### Table of distance to the site's neighbours and change in volume per atom for point defects in crystals that contain strontium

The distance to the site's neighbours and change in volume per atom reported here for 14 point defects in crystals that contain strontium are calculated values. I obtained them with PBEsol, as implemented in VASP, and list them in the table.

```
crystal     crystal structure                      defect  mean distance to neighbours (Å)  change in volume (%)
Sr2NiWO6                 I4/m  Nb-doped, cell of 40 atoms                             1.97                  -0.5
Sr3Ti2O7               I4/mmm  Ta-doped, cell of 24 atoms                             1.98                   2.4
BaSrTi2O6                Amm2  Ta-doped, cell of 30 atoms                             1.98                   1.1
BaSr3Cu2O6                 C2                      25% Li                             2.07                  -0.2
Sr6GaN5              P6_3/mcm   Y-doped, cell of 24 atoms                             2.30                  -2.0
SrIr2             cubic Laves  Ru-doped, cell of 24 atoms                             2.68                   0.3
Ba5SrO6                  C2/m  Na-doped, cell of 24 atoms                             2.79                  -2.3
SrMg2Bi2                P-3m1                    16.7% Sn                             2.87                  -0.6
SrLiSn               P6_3/mmc                      25% In                             2.93                   1.5
SrPd2             cubic Laves                    12.5% Ba                             3.29                   0.7
Sr2Si                    Pnma                       25% P                             3.35                  -1.5
SrAl2             cubic Laves                    12.5% Ba                             3.47                   0.9
BaSrPt2As2              P-3m1   K-doped, cell of 24 atoms                             3.47                  -0.1
Sr                        fcc  Ca-doped, cell of 27 atoms                             4.14                  -1.2
```

I find the largest change in volume per atom for Ta-doped Sr3Ti2O7 (2.4 %) and the smallest change in volume per atom for Na-doped Ba5SrO6 (-2.3 %). Across this set, the distance to the site's neighbours does not follow the change in volume per atom in any clear way.